## The band gap, mean nearest-neighbour distance and lattice parameter c of crystals of space group I4mm that contain oxygen

The following table contains the band gap, mean nearest-neighbour distance and lattice parameter c of 11 crystals of space group I4mm that contain oxygen. These values were obtained by calculation with PW91, run in SIESTA.

| crystal | band gap (eV) | mean nearest-neighbour distance (Å) | c (Å) |
|---|---|---|---|
| TiWO5 | 0.669 | 1.860 | 9.2306 |
| VWO5 | 0.000 | 1.822 | 8.8876 |
| WGeO5 | 1.702 | 1.835 | 8.9122 |
| NbWO5 | 0.000 | 1.881 | 9.2910 |
| TaNbO5 | 1.200 | 1.914 | 9.5756 |
| TaVO5 | 0.150 | 1.807 | 9.1247 |
| BaSrTi2O6 | 1.794 | 2.088 | 8.1279 |
| WMoO5 | 0.000 | 1.876 | 9.0037 |
| HfWO5 | 1.446 | 1.875 | 9.6248 |
| WSnO5 | 1.595 | 1.871 | 9.3964 |
| TaSbO5 | 1.247 | 1.911 | 9.3207 |

The lattice parameter c and the mean nearest-neighbour distance did not appear to be related in any clear way for these crystals. The lattice parameter c ranged from 8.1279 Å for BaSrTi2O6 to 9.6248 Å for HfWO5.